We calculated the density and lattice parameter b for 9 crystals of space group Imm2 with SCAN+rVV10 in VASP, and the results are listed below.

| crystal | density (g/cm³) | b (Å) |
|---|---|---|
| Al2GaSb3 | 4.7 | 13.033 |
| Al2GaAs3 | 4.3 | 12.006 |
| Cd2HgSeS2 | 6.0 | 12.587 |
| MgCd2SeS2 | 4.3 | 12.404 |
| Al2GaP3 | 3.0 | 11.574 |
| Al2GaN3 | 4.3 | 9.339 |
| Cd2HgTe3 | 6.5 | 13.780 |
| ZnCd2SeS2 | 5.0 | 12.169 |
| ZnCd2Te3 | 5.8 | 13.479 |

There is a tendency here: a larger lattice parameter b usually goes along with a higher density. Al2GaSb3 and Cd2HgSeS2 go against this. With 13.033 Å, Al2GaSb3 has the larger lattice parameter b (for Cd2HgSeS2 it is 12.587 Å), but the density of Al2GaSb3, 4.7 g/cm³, is lower than that of Cd2HgSeS2, 6.0 g/cm³. The density runs from 3.0 g/cm³ for Al2GaP3 up to 6.5 g/cm³ for Cd2HgTe3. The 5 crystals that contain cadmium have a mean density of 5.5 g/cm³. For the others, the mean is 4.1 g/cm³.